This table gives the bulk modulus and elastic constant C11 of 18 elemental crystals, as obtained from PET-OMat-S calculations carried out in UPET.

```
crystal      bulk modulus (GPa)  C11 (GPa)
Mo (bcc)                 246.41      434.9
Fe (hcp)                 206.02      406.8
Tc (fcc)                 250.62      359.9
Y (hcp)                   34.80       58.3
Ni (fcc)                 206.69      283.6
Al (fcc)                  76.13      104.8
Se (Pm-3m)                56.33       63.2
Pa (I4/mmm)               85.28      118.0
Zr (fcc)                  83.16      105.7
Sn (Pm-3m)                47.06      120.8
Er (fcc)                  38.33       51.7
Sb (Pm-3m)                38.29      132.5
Gd (hcp)                  29.69       59.0
Ag (fcc)                  87.41      102.5
Y (fcc)                   35.18       46.6
W (bcc)                  293.00      490.4
La (fcc)                  21.36       30.4
Mg (R-3m)                 29.74       55.2
```

The bulk modulus is highest for W (293.00 GPa) and lowest for La (21.36 GPa). In most cases, a higher bulk modulus goes together with a higher elastic constant C11.

A comparison of Ag with Sb runs against this tendency: Ag has a higher bulk modulus (87.41 GPa against 38.29 GPa), and yet its elastic constant C11, 102.5 GPa, is lower than the 132.5 GPa of Sb. Er and Gd are likewise an exception, since Er has the higher bulk modulus, 38.33 GPa compared with 29.69 GPa, but an elastic constant C11 that is lower: 51.7 GPa compared with 59.0 GPa.